### Calculated distance to the site's neighbours, change in volume per atom and density of states near the Fermi level of point defects in crystals that contain silicon

The table below gives calculated distance to the site's neighbours, change in volume per atom and density of states near the Fermi level for 11 point defects in crystals that contain silicon, obtained with PBE as implemented in the unnamed plane-wave code.

```
crystal     crystal structure                      defect  mean distance to neighbours (Å)  change in volume (%)  DOS within 0.4 eV of the Fermi level (states/eV per atom)
Co3RuSi4                   R3                    6.25% Bi                             2.75                   4.1                                                      0.509
W3Si4Ge2                 C2/m  Sb-doped, cell of 27 atoms                             2.76                   2.7                                                      0.212
WSiGe                    Pmmn  Zr-doped, cell of 24 atoms                             2.76                   2.3                                                      0.255
NiPtIr2Si4                 Pm  Sb-doped, cell of 32 atoms                             2.68                   2.2                                                      0.265
SiGe4Sn3                 P3m1                    6.25% Sb                             2.80                   1.9                                                      0.144
Pt4Si3Ge                   Pm  As-doped, cell of 32 atoms                             2.71                   1.1                                                      0.282
Pd2SiGe                Pmc2_1  Al-doped, cell of 32 atoms                             2.68                   0.2                                                      0.280
Zr2HfTiSi4                 Pm  Sc-doped, cell of 32 atoms                             2.73                   0.0                                                      0.364
NiPtSi2                Pmn2_1                      25% Fe                             2.57                  −0.7                                                      0.306
Pt3IrSi4                   Pm  Ni-doped, cell of 32 atoms                             2.61                  −0.8                                                      0.237
Si4Ge2SnC3                R3m   P-doped, cell of 40 atoms                             2.26                  −1.1                                                      0.149
```

Co3RuSi4 with 6.25% Bi has the largest change in volume per atom of all entries, at 4.1 %. At the other end is P-doped Si4Ge2SnC3, with −1.1 %. There is a broad tendency for a larger distance to the site's neighbours to go with a larger change in volume per atom. SiGe4Sn3 with 6.25% Sb and Co3RuSi4 with 6.25% Bi go against this tendency. The distance to the site's neighbours of SiGe4Sn3 with 6.25% Sb is larger (2.80 Å compared with 2.75 Å), but its change in volume per atom, at 1.9 %, is smaller than the 4.1 % of Co3RuSi4 with 6.25% Bi. For Co3RuSi4 with 6.25% Bi and Sc-doped Zr2HfTiSi4, the distance to the site's neighbours is much the same, 2.75 Å as against 2.73 Å. The change in volume per atom is not: 4.1 % for Co3RuSi4 with 6.25% Bi and 0.0 % for Sc-doped Zr2HfTiSi4.